**Computed defect formation energy, maximum shift of a host atom and outward shift of the neighbours of arsenic vacancies in crystals that contain arsenic**

This file holds defect formation energy, maximum shift of a host atom and outward shift of the neighbours for 10 arsenic vacancies in crystals that contain arsenic. The values come from LDA calculations run in CP2K 2026.2.

| crystal | crystal structure | defect | defect formation energy (eV) | max. shift of a host atom (Å) | mean outward shift of neighbours (Å) |
|---|---|---|---|---|---|
| Al2AsP | P-4m2 | As vacancy, cell of 31 atoms | 3.858 | 0.38 | -0.274 |
| Al2SbAs | P-4m2 | As vacancy, cell of 31 atoms | 3.845 | 0.50 | -0.316 |
| GaAlAs2 | Cm | As vacancy (site 1 of 4), cell of 35 atoms | 3.551 | 0.43 | -0.266 |
| Sc2ZrAs2Se2 | Pmmm | As vacancy (6-fold site), cell of 27 atoms | 3.523 | 0.08 | 0.040 |
| Al2Ga5As6P | R3m | As vacancy (site 1 of 6), cell of 41 atoms | 3.278 | 0.79 | -0.240 |
| Ga2InAsP2 | Cm | As vacancy, cell of 35 atoms | 3.207 | 0.69 | -0.189 |
| Ga5InAs4P2 | Pm | As vacancy (site 1 of 4), cell of 23 atoms | 2.638 | 0.74 | -0.183 |
| AlGa5Sb2As4 | Cm | As vacancy (site 2 of 4), cell of 23 atoms | 2.493 | 0.86 | -0.213 |
| As | R-3m | As vacancy, cell of 31 atoms | 1.608 | 0.13 | -0.133 |
| CuAsS | Pnma | As vacancy, cell of 23 atoms | 1.538 | 0.43 | -0.067 |

The table shows a trend. Where the defect formation energy is higher, the outward shift of the neighbours is mostly smaller. The As vacancy in Sc2ZrAs2Se2 is an exception. Its defect formation energy is higher than that of the As vacancy in AlGa5Sb2As4 (3.523 eV against 2.493 eV). Yet its outward shift of the neighbours is larger: 0.040 Å against -0.213 Å.

Mean defect formation energy: 3.405 eV for the 5 crystals that contain aluminium, 2.503 eV for the others. The As vacancy in GaAlAs2 and the As vacancy in Sc2ZrAs2Se2 are close in defect formation energy, with 3.551 eV and 3.523 eV. Still, their values of outward shift of the neighbours are far apart, -0.266 Å and 0.040 Å. The defects listed have no charge. Their energies use the pure elements as the source and sink of atoms.